The Fermi velocity and density of states near the Fermi level shown here were calculated for 9 crystals of space group P2/m with FLEUR at the WC level. Structure relaxation had been done beforehand with PBEsol. The mean atomic masses were not computed but derived from the formulas.

```
crystal	mean atomic mass (u)	mean Fermi velocity (×10⁵ m/s)	DOS within 0.2 eV of the Fermi level (states/eV per atom)
TaW2Mo	161.15	7.79	0.38
Al2NiCu	44.05	6.71	0.36
ReW3	184.43	6.15	0.72
TaNbW2	160.38	6.01	0.67
ZrVMo2	83.52	3.92	1.13
HfVMo2	105.33	3.92	1.11
LuVMo2	104.45	3.65	1.01
FeNiPt2	126.17	3.49	0.94
MnFe3	55.62	2.81	1.08
```

- No crystal in the table exceeds the Fermi velocity of TaW2Mo, 7.79 ×10⁵ m/s, and none falls below that of MnFe3, 2.81 ×10⁵ m/s.
- Fermi velocity and density of states near the Fermi level mostly change in opposite directions, with higher Fermi velocities going along with lower densities of states near the Fermi level.
- ZrVMo2 and FeNiPt2 go against this. ZrVMo2 has the higher Fermi velocity (3.92 ×10⁵ m/s against 3.49 ×10⁵ m/s), yet its density of states near the Fermi level, 1.13 states/eV per atom, is higher than that of FeNiPt2, 0.94 states/eV per atom.